### Formation energy, volume per atom and density computed for a set of crystals of two elements

The table lists formation energy, volume per atom and density for 12 crystals of two elements, calculated with r2SCAN+rVV10 in the unnamed plane-wave code.

| crystal | formation energy (eV/atom) | volume per atom (Å³) | density (g/cm³) |
|---|---|---|---|
| ThPt2 (cubic Laves) | -1.06 | 19.538 | 17.6 |
| Mn2N (P-31m) | -0.44 | 9.877 | 6.9 |
| Ti5V (P-62m) | 0.08 | 16.497 | 4.9 |
| P4Te3 (R-3m) | 0.26 | 22.459 | 5.4 |
| PtGe (zinc blende) | -0.14 | 21.308 | 10.4 |
| HfAu3 (R-3m) | -0.36 | 18.069 | 17.7 |
| NiSe2 (Pa-3) | -0.28 | 17.000 | 7.1 |
| Mn3Ir (P6_3/mmc) | 0.12 | 11.304 | 13.1 |
| V3Rh5 (Amm2) | -0.40 | 13.301 | 10.4 |
| Ni2B (I4/mcm) | -0.30 | 8.464 | 8.4 |
| BaSi2 (P4_332) | -0.47 | 25.227 | 4.2 |
| Al3O4 (Imma) | -2.83 | 9.466 | 3.6 |

Among these crystals, HfAu3 has the highest density, 17.7 g/cm³, and Al3O4 has the lowest, 3.6 g/cm³. Knowing the density of a crystal in this set says little about its formation energy.